**Computed mean nearest-neighbour distance and band gap for a set of crystals of space group I4_1/amd**

For 10 crystals of space group I4_1/amd, we report the mean nearest-neighbour distance and band gap as obtained from calculations with vdW-DF-cx, run in SIESTA 5.4.2. Unlike the other columns, the mean atomic mass is not calculated in these runs. It is derived from the formula alone.

```
crystal,mean atomic mass (u),mean nearest-neighbour distance (Å),band gap (eV)
NaBiS2,74,2.8369,0.791
LaSi2,65,2.6326,0.000
SrSi2,48,2.6232,0.000
CaSi2,32,2.5678,0.000
SnO2,50,2.0914,1.057
ZrO2,41,2.0727,3.826
HfO2,70,2.0585,4.369
TiO2,27,1.9361,2.043
SiO2,20,1.7722,5.740
HfSiO4,45,1.7194,5.258
```

Among the crystals listed, the largest mean nearest-neighbour distance belongs to NaBiS2 (2.8369 Å) and the smallest mean nearest-neighbour distance to HfSiO4 (1.7194 Å). A larger band gap mostly goes together with a smaller mean nearest-neighbour distance in this set, with some exceptions. An example that runs the other way is NaBiS2, whose band gap of 0.791 eV is larger than the 0.000 eV of SrSi2, while its mean nearest-neighbour distance, 2.8369 Å, is larger than the 2.6232 Å found for SrSi2. In the series TiO2 1.9361 Å, ZrO2 2.0727 Å, HfO2 2.0585 Å, where only one element changes as it moves down its group, the mean nearest-neighbour distance does not change in one direction throughout.